Listed below are the maximum shift of a host atom, defect formation energy, outward shift of the neighbours and maximum gap near the Fermi level of 6 oxygen vacancies. All values were calculated at the HSE06 level, with the unnamed code used throughout.

```
crystal    crystal structure                                               defect  max. shift of a host atom (Å)  defect formation energy (eV)  mean outward shift of neighbours (Å)  max. gap near the Fermi level (eV)
CaHf2PbO6               Imm2            O vacancy (site 1 of 3), cell of 39 atoms                           0.36                         6.044                                  0.12                                2.29
PbTiO3                P2_1/m            O vacancy (2-fold site), cell of 29 atoms                           0.33                         4.533                                  0.04                                1.98
ScZn3GaO6                R3m            O vacancy (site 3 of 6), cell of 32 atoms                           0.24                         4.456                                 −0.11                                1.76
Ca2PtO4                 Pbam  O vacancy (next to 4 Ca and 1 Pt), cell of 27 atoms                           0.24                         3.586                                  0.00                                2.39
InAgSe2O8               C2/m            O vacancy (site 3 of 3), cell of 35 atoms                           0.55                         1.249                                 −0.17                                3.02
PdN2O6                     –     O vacancy (site 1 of 3), sheet, cell of 35 atoms                           0.13                         0.729                                  0.02                                3.68
```

The largest maximum gap near the Fermi level in the table is found for the O vacancy in PdN2O6 (3.68 eV), and the smallest for the O vacancy in ScZn3GaO6 (1.76 eV). Where the defect formation energy is higher, the maximum gap near the Fermi level is mostly smaller. A departure from this tendency is seen for the O vacancy in CaHf2PbO6 and the O vacancy in ScZn3GaO6. Although the defect formation energy of the O vacancy in CaHf2PbO6 (6.044 eV) is higher than that of the O vacancy in ScZn3GaO6 (4.456 eV), its maximum gap near the Fermi level is larger, at 2.29 eV against 1.76 eV.

The defects are treated as neutral, and their energies refer to atoms exchanged with the pure elements.